**Densities of states near the Fermi level across crystals that contain silver**

We calculate the densities of states near the Fermi level of 10 crystals that contain silver with PBEsol in FLEUR and collect the values in the table below. The structures come from a prior relaxation with LDA. Unlike the other columns, the mean atomic mass follows directly from the formula.

```
crystal     structure  mean atomic mass (u)  DOS within 0.2 eV of the Fermi level (states/eV per atom)
Cu2Ag2PF         P4mm                  65.5                                                       0.10
Ag2F        CdI2 type                  78.2                                                       0.12
In2AgAuPt4     P4/mmm                 164.3                                                       0.19
InCuAg           P3m1                  95.4                                                       0.22
Cu3Ag3Sn2        Pmm2                  94.0                                                       0.26
Cu5AgSn2           Pm                  82.9                                                       0.27
Hf2Ag          I4/mmm                 155.0                                                       0.41
La2ZnGaAg4       R-3m                 105.6                                                       0.53
AgPtPb           Imma                 170.0                                                       0.64
ZrAgIr4         F-43m                 161.3                                                       1.09
```

Of all entries, ZrAgIr4 reaches the highest density of states near the Fermi level (1.09 states/eV per atom), while Cu2Ag2PF stays at the lowest (0.10 states/eV per atom). In most pairs of crystals, the one with the higher mean atomic mass also has the higher density of states near the Fermi level. Compare In2AgAuPt4 with Cu5AgSn2: In2AgAuPt4 has the higher mean atomic mass (164.3 u versus 82.9 u) but the lower density of states near the Fermi level (0.19 states/eV per atom versus 0.27 states/eV per atom). Of the crystals, 4 contain copper. Their mean density of states near the Fermi level is 0.21 states/eV per atom, compared with 0.50 states/eV per atom for the rest. Compare In2AgAuPt4 and ZrAgIr4: similar mean atomic masses (164.3 u, 161.3 u), clearly different densities of states near the Fermi level (0.19 states/eV per atom, 1.09 states/eV per atom). Whether every one of these crystals can be made remains open, since calculations of this kind do not show it. Some exist only on paper.